### Volume per atom, formation energy and band gap for a set of crystals of space group Cmc2_1

The table below lists the volume per atom, formation energy and band gap of 12 crystals of space group Cmc2_1. I calculated all values with r2SCAN+rVV10 in the unnamed code. Keep in mind that these calculations say nothing about whether each crystal can actually be made. Some are known only on paper.

```
crystal     volume per atom (Å³)  formation energy (eV/atom)  band gap (eV)
Si2N2O                      11.8                      -1.873            5.6
GaInSeS2                    23.3                      -0.820            1.9
ZnPbF4                      13.6                      -2.606            5.0
ScInTe3                     33.0                      -0.920            0.7
SrZnF4                      13.4                      -3.438            5.1
Cu2GeSe2S                   20.1                      -0.324            0.3
Al2GaAs3                    22.7                      -0.541            1.6
Hf3CoNiSi3                  14.9                      -0.877            0.0
Ga3AsN2                     14.3                      -0.443            1.8
Li2SiO3                      9.6                      -2.767            6.0
NbAlO4                      11.8                      -2.896            3.4
TaAlO4                      11.7                      -2.985            3.8
```

The largest volume per atom in the table belongs to ScInTe3 (33.0 Å³), the smallest to Li2SiO3 (9.6 Å³). On the whole, band gap falls as volume per atom rises in this table, though not in every case. There are exceptions, such as GaInSeS2 and Hf3CoNiSi3: GaInSeS2 has the larger volume per atom (23.3 Å³ against 14.9 Å³), yet its band gap is larger (1.9 eV against 0.0 eV). ZnPbF4 and NbAlO4 likewise go against the trend. I get 13.6 Å³ and 11.8 Å³ for the volume per atom of ZnPbF4 and NbAlO4, so ZnPbF4 has the larger volume per atom. Its band gap, however, is larger: 5.0 eV for ZnPbF4 and 3.4 eV for NbAlO4. Among the 4 crystals that contain oxygen, the volume per atom averages 11.2 Å³. The remaining crystals average 19.4 Å³.